Properties of crystals that contain silicon: minimum direct gaps

The table lists the minimum direct gaps of 12 crystals that contain silicon, as calculated with PW91 in SIESTA 5.4.2. Before these calculations, the structures were relaxed with PBEsol. Values of mean atomic mass are taken from the formula and were not calculated.

| crystal | minimum direct gap (eV) | mean atomic mass (u) |
|---|---|---|
| SiPbC2 (P3m1) | 0.6 | 64.83 |
| Si5Ge3 (Amm2) | 0.6 | 44.79 |
| SiGeSn4O8 (P3m1) | 1.4 | 50.25 |
| Zr3SiO8 (P-4m2) | 1.7 | 35.81 |
| BaHg2Si2S7 (Pc) | 2.2 | 68.26 |
| Hf2SiSnO8 (Pm) | 2.6 | 52.65 |
| SiGeO4 (P2_1/c) | 2.7 | 27.45 |
| SnSiO4 (C222_1) | 3.0 | 35.13 |
| Zr3SiO8 (Amm2) | 3.5 | 35.81 |
| SiC (wurtzite) | 4.0 | 20.05 |
| ZrSi2GeO8 (C2) | 4.5 | 29.00 |
| SiO2 (P4_2/mnm) | 5.3 | 20.03 |

In general, the mean atomic mass is lower where the minimum direct gap is larger. One exception is given by BaHg2Si2S7 and Si5Ge3, with values of minimum direct gap of 2.2 eV and 0.6 eV and values of mean atomic mass of 68.26 u and 44.79 u. Here the crystal with the larger minimum direct gap, BaHg2Si2S7, has the higher mean atomic mass.